For 10 crystals that contain vanadium, the table gives the Sommerfeld coefficient and quasiparticle mass enhancement as obtained from PBEsol+DMFT calculations carried out with w2dynamics. These calculations start from structures relaxed with r2SCAN, not with the method used for the properties themselves. The calculations assume a paramagnet at 600 K.

```
crystal,Sommerfeld coefficient γ (mJ/(K²·mol of atoms)),mass enhancement
VO2 (Pbca),12.0,5.248
Sr3Ca3V4O14 (Cmmm),1.3,1.694
V3Sn (Pm-3n),5.2,1.429
V6AlSn (Pm-3),7.4,1.427
Nb2V2N5 (Cm),1.3,1.391
V4C3O (Cmmm),1.5,1.244
TiTaVN3 (P-6),0.8,1.191
TaV3B4 (Cm),0.9,1.162
Ta2VC3 (P-3m1),1.1,1.142
Ta2NbVN4 (Pmm2),0.1,1.122
```

Crystals with a larger quasiparticle mass enhancement tend to have a larger Sommerfeld coefficient as well, although the trend is not without exceptions. The trend does not hold for Sr3Ca3V4O14 and V6AlSn. With 1.694, Sr3Ca3V4O14 has the larger quasiparticle mass enhancement (against 1.427 for V6AlSn), but its Sommerfeld coefficient is smaller: 1.3 mJ/(K²·mol of atoms) against 7.4 mJ/(K²·mol of atoms). Of the crystals listed, VO2 has the largest Sommerfeld coefficient, 12.0 mJ/(K²·mol of atoms), and Ta2NbVN4 the smallest, 0.1 mJ/(K²·mol of atoms).